**Calculated density and volume per atom of crystals that contain palladium**

Calculations with MACE-MPA-0 in MACE 0.3.16 were made for 12 crystals that contain palladium, and the density and volume per atom obtained from them are listed below.

```
crystal      structure  density (g/cm³)  volume per atom (Å³)
Li3PdOs3O8        R-3m              8.5                  10.8
Co2Ni2Pd          R-3m              9.5                  12.0
ZnNiPd2         P4/mmm             10.1                  13.9
Li2AlPd          F-43m              4.3                  14.1
PdRuGe        P6_3/mmc             10.9                  14.3
KYPdO3            Imm2              5.4                  14.5
FePdPt2         P4/mmm             15.4                  14.9
BaCaPdO3          C2/c              5.7                  16.1
ZrPd3Si2Ge2         Pm              7.6                  16.7
CuAuPdSn          Pmm2             12.0                  16.9
BaPd2P2         P4/mmm              6.5                  21.2
PdSb2             Pa-3              8.2                  23.6
```

Across these crystals, the volume per atom did not follow the density in any recognisable way. Throughout, density followed from two quantities: the mean atomic mass, in u, and the volume per atom, in Å³. Their ratio, times 1.6605, gave the density in g/cm³. For the 3 crystals that contain oxygen, the mean density was 6.5 g/cm³. For the rest of the table it was 9.4 g/cm³. Of all the crystals listed, FePdPt2 had the highest density and Li2AlPd the lowest.

Such calculations left open whether all these crystals could be made. Some of them had never existed except on paper.